## Table of density of states near the Fermi level, density and volume per atom for crystals that contain zirconium

This entry gives density of states near the Fermi level, density and volume per atom for 7 crystals that contain zirconium. The values come from WC calculations in SIESTA 5.4.2.

| crystal | DOS within 0.2 eV of the Fermi level (states/eV per atom) | density (g/cm³) | volume per atom (Å³) |
|---|---|---|---|
| ZrAs (zinc blende) | 0.69 | 5.1 | 26.976 |
| ZrRu (CsCl type) | 0.30 | 9.4 | 17.031 |
| ZrAlWC (P6_3mc) | 0.46 | 8.8 | 14.828 |
| ZrAlNi2 (P6_3/mmc) | 0.70 | 6.9 | 14.243 |
| Zr2TaNb2N5 (R3m) | 0.42 | 9.3 | 11.102 |
| ZrWN2 (P-3m1) | 0.29 | 11.5 | 10.981 |
| ZrW2N3 (Immm) | 0.45 | 12.9 | 10.710 |

A higher density of states near the Fermi level mostly goes with a lower density in this table. ZrW2N3 goes against this: its density of states near the Fermi level is higher than that of ZrRu (0.45 states/eV per atom against 0.30 states/eV per atom), yet its density is higher (12.9 g/cm³ against 9.4 g/cm³). The highest density of states near the Fermi level is that of ZrAlNi2, at 0.70 states/eV per atom. The lowest density of states near the Fermi level is that of ZrWN2, at 0.29 states/eV per atom. Mean density of states near the Fermi level: 0.39 states/eV per atom for the 3 crystals that contain nitrogen, 0.54 states/eV per atom for the rest.